**Mean nearest-neighbour distance and formation energy for a set of crystals that contain selenium**

Listed below are 17 crystals that contain selenium with their mean nearest-neighbour distance and formation energy. The values were calculated in UPET 0.3.1 at the PET-MAD-S 1.6 level. The column of mean atomic mass was derived from the formulas alone.

| crystal | structure | mean nearest-neighbour distance (Å) | formation energy (eV/atom) | mean atomic mass (u) |
|---|---|---|---|---|
| Mg3SeS2 | P31m | 2.4691 | −1.6061 | 36.00 |
| Mg2Zn2TeSeS2 | P1 | 2.4325 | −1.1359 | 56.26 |
| LiAsSe2 | Cc | 2.4709 | −0.6361 | 59.95 |
| Zn2SeS | P6_3mc | 2.3680 | −0.9324 | 60.45 |
| ScSe | NiAs type | 2.7477 | −1.8235 | 61.96 |
| Ge7Se5S2 | C2/m | 2.6783 | −0.1439 | 69.10 |
| GaCuSe2 | I-42d | 2.4171 | −0.5783 | 72.80 |
| MgZn4Cd3Se8 | P3m1 | 2.5005 | −0.8789 | 78.43 |
| Mg3Pb5SeS7 | R3m | 2.8384 | −1.0075 | 88.27 |
| Ba2Se3S | P1 | 2.6407 | −1.6511 | 90.61 |
| Sb2Se8I | I422 | 2.5513 | 0.0737 | 91.11 |
| ZnPbSeS | Pmm2 | 2.5676 | −0.5878 | 95.90 |
| ZrHfSe4 | Cmmm | 2.6324 | −1.4295 | 97.60 |
| Cd4Te2SeS | P2/m | 2.8657 | −0.5219 | 101.98 |
| Zn3Cd4Te6Se | Cm | 2.6638 | −0.6054 | 106.45 |
| HgSnPbSe3 | P3m1 | 2.9519 | −0.4035 | 127.24 |
| Pb3TeSe2 | P2_1/m | 3.1153 | −0.6230 | 151.19 |

No crystal in the table had a mean nearest-neighbour distance above that of Pb3TeSe2, which was 3.1153 Å, or below that of Zn2SeS, which was 2.3680 Å. The mean atomic mass tended to follow the mean nearest-neighbour distance. Crystals whose mean nearest-neighbour distance was larger generally showed a higher mean atomic mass. The tendency did not hold for ScSe and Sb2Se8I. ScSe had a mean nearest-neighbour distance of 2.7477 Å and a mean atomic mass of 61.96 u, while Sb2Se8I had 2.5513 Å and 91.11 u, so the larger mean nearest-neighbour distance came with the lower mean atomic mass.